# Computed density, effective hole mass, volume per atom and effective electron mass for crystals of four elements

The density, effective hole mass, volume per atom and effective electron mass of 9 crystals of four elements were computed at the r2SCAN+D3(BJ) level with the unnamed plane-wave code. The table below gives the results.

```
crystal     structure  density (g/cm³)  hole mass (mₑ)  volume per atom (Å³)  electron mass (mₑ)
Zn3CdSe2S2        R3m             4.96           0.332                 22.18               0.151
LuYSe2F2         R-3m             6.27           0.433                 20.30               0.512
YScAlN3          P3m1             4.98           0.435                 11.27               0.307
Zn3CdS2O2        Amm2             4.94           0.467                 16.99               0.194
KZr2BiO6         C2/m             4.83           0.726                 18.09               1.402
ZrHfSn2S8          Pm             4.61           0.794                 22.93               0.768
Sc4TeSeC2         R3m             3.86           0.850                 22.10               0.926
ScZn3InO6         R3m             5.55           1.134                 12.28               0.262
ZrHf2TiO8         I-4             7.95           1.670                 10.86               2.973
```

The highest density in the table belonged to ZrHf2TiO8 (7.95 g/cm³), the lowest to Sc4TeSeC2 (3.86 g/cm³). Where the density was higher, the volume per atom was usually smaller. Zn3CdSe2S2 (density 4.96 g/cm³, volume per atom 22.18 Å³) and KZr2BiO6 (density 4.83 g/cm³, volume per atom 18.09 Å³) did not fit: the crystal with the higher density had the larger volume per atom. Densities followed from the mean atomic mass (u) over the volume per atom (Å³). A factor of 1.6605 converted the result to g/cm³. With an almost equal density, at 4.96 g/cm³ and 4.94 g/cm³, Zn3CdSe2S2 and Zn3CdS2O2 still differed in the volume per atom, at 22.18 Å³ and 16.99 Å³.